**Calculated effective electron mass and band gap across crystals that contain sulfur**

For 10 crystals that contain sulfur, we calculate the effective electron mass and band gap with rev-vdW-DF2, running the calculations in CP2K, and collect the results in the table below. Before these calculations, r2SCAN relaxes the crystal structures. The formula alone fixes the mean atomic mass, so this column is not a computed result.

```
crystal	structure	electron mass (mₑ)	band gap (eV)	mean atomic mass (u)
Zn6Cd6Te2SeS9	P31m	0.11	0.6	70
MgCd2HgS4	I-42m	0.14	1.1	72
BaZrS3	Pnma	0.28	1.0	65
Ba4Zr3HfS12	P-1	0.28	1.0	69
Ba2ZrHfS6	P2_1/c	0.28	1.1	74
BaHfS3	Pnma	0.28	1.2	82
Ba4ZrHf3S12	P-1	0.28	1.2	78
MgSO4	Cmcm	0.49	5.7	20
BaSnS2	P2_1/c	0.73	1.7	80
TaCu3S4	P-43m	1.21	1.9	62
```

Crystals with a larger band gap mostly have a larger effective electron mass as well. With a band gap of 1.1 eV, MgCd2HgS4 outranks BaZrS3 at 1.0 eV. Its effective electron mass, however, comes out smaller: 0.14 mₑ for MgCd2HgS4 against 0.28 mₑ for BaZrS3. TaCu3S4 has the largest effective electron mass in the table, 1.21 mₑ, while Zn6Cd6Te2SeS9 has the smallest, 0.11 mₑ.